Mean nearest-neighbour distance and surface energy, calculated with SevenNet-l3i5 in SevenNet 0.13.0, for 9 films that contain antimony. Values are below.

| crystal | crystal structure | film | mean nearest-neighbour distance (Å) | surface energy (J/m²) |
|---|---|---|---|---|
| Li3Zn2SbO6(010) | C2/m | 4.6 Å | 1.9732 | 0.94 |
| CoSbS(100) | Pmn2_1 | 5.4 Å | 2.2385 | 0.78 |
| Al2B2SbAs3(010) | Cm | 7.4 Å | 2.1967 | 0.56 |
| In6SbAs3P2(10-10) | P31m | 19.3 Å | 2.6289 | 0.46 |
| Al5GaSb6(010) | Cm | 6.6 Å | 2.6608 | 0.46 |
| GaInSb2(11-20) | R3m | 11.2 Å | 2.7173 | 0.31 |
| AlInSbP(11-20) | R3m | 8.4 Å | 2.5182 | 0.31 |
| BaCd2BiSb(11-20) | P3m1 | 7.4 Å | 3.0480 | 0.30 |
| CuSbSe2(010) | Pnma | 8.1 Å | 2.4287 | 0.13 |

Surface energy and mean nearest-neighbour distance tend to move in opposite directions here. There are exceptions. Compare Al5GaSb6(010) and CuSbSe2(010). Al5GaSb6(010) has the higher surface energy, 0.46 J/m² against 0.13 J/m². But its mean nearest-neighbour distance is larger, 2.6608 Å against 2.4287 Å. For mean nearest-neighbour distance, BaCd2BiSb(11-20) is at the top with 3.0480 Å and Li3Zn2SbO6(010) at the bottom with 1.9732 Å.